## Calculated density, volume per atom and lattice parameter b of crystals of space group P2/m that contain selenium

For 16 crystals of space group P2/m that contain selenium, we calculated the density, volume per atom and lattice parameter b with MACE-MPA-0+D3(BJ) as implemented in MACE 0.3.16.

```
crystal     density (g/cm³)  volume per atom (Å³)  b (Å)
Bi2Te2Se               7.73                 32.31  4.302
BiSbTe2Se              7.10                 31.11  4.231
Bi4TeSe2S3             7.22                 28.01  4.125
NaSbTeSe               5.25                 27.78  4.239
As4Te4SeS              5.78                 26.48  3.934
Bi2SeS2                7.04                 26.45  4.048
Sc4Te3Se3              5.14                 25.85  3.909
SnSeS                  5.34                 23.83  3.725
HfSnSe2S2              6.06                 23.70  3.718
HfSeS                  7.08                 22.65  3.641
PtSnSe2S2              6.75                 21.98  3.717
WMoTeSe3               8.22                 21.70  3.332
W2Se3S                 8.93                 19.73  3.253
Al4Se3S3               3.72                 19.67  3.549
Mo2Se3S                6.50                 19.63  3.252
W2SeS3                 8.15                 18.44  3.178
```

Of all crystals listed, Bi2Te2Se has the largest lattice parameter b (4.302 Å), while W2SeS3 has the smallest lattice parameter b (3.178 Å). A larger volume per atom generally goes with a larger lattice parameter b, although not in every case. BiSbTe2Se and NaSbTeSe run against this tendency. BiSbTe2Se has the larger volume per atom of the two (31.11 Å³ against 27.78 Å³), yet its lattice parameter b is smaller (4.231 Å against 4.239 Å). A mean lattice parameter b of 3.254 Å is found for the 3 crystals that contain tungsten, while the other crystals average 3.876 Å.